# Crystals that contain zirconium: density and volume per atom

Calculations with PET-OMat-S in UPET provided the density and volume per atom for the 9 crystals that contain zirconium in the following table. From the formula alone follows the mean atomic mass, so this column is not a calculated result.

| crystal | structure | density (g/cm³) | mean atomic mass (u) | volume per atom (Å³) |
|---|---|---|---|---|
| ZrHfW2Si4 | Pm | 9.86 | 94 | 15.778 |
| ZrHfZn6 | I4mm | 8.26 | 83 | 16.643 |
| ZrNiGe2 | Immm | 7.21 | 74 | 16.989 |
| ZrNbRu2Si2 | Pm | 7.91 | 74 | 15.484 |
| Zr2HfN3 | P2_1/m | 9.31 | 67 | 11.981 |
| ZrMoC | I4_1md | 7.42 | 66 | 14.850 |
| Zr2HfVO8 | I-42m | 6.64 | 45 | 11.245 |
| Zr2HfTiO8 | P-42m | 6.72 | 45 | 11.046 |
| ZrSiO4 | P2_1/c | 4.93 | 31 | 10.296 |

The density ranges from 4.93 g/cm³ for ZrSiO4 to 9.86 g/cm³ for ZrHfW2Si4. In general, a higher mean atomic mass goes with a higher density in this table, though not in every case. Compared with Zr2HfN3, ZrNiGe2 has the higher mean atomic mass (74 u against 67 u), but its density, 7.21 g/cm³, is lower than the 9.31 g/cm³ of Zr2HfN3. Density is mean atomic mass over volume per atom. The atoms of ZrNiGe2 are heavier than those of Zr2HfN3, but at 16.989 Å³ against 11.981 Å³ they also occupy more space, so ZrNiGe2 is less dense.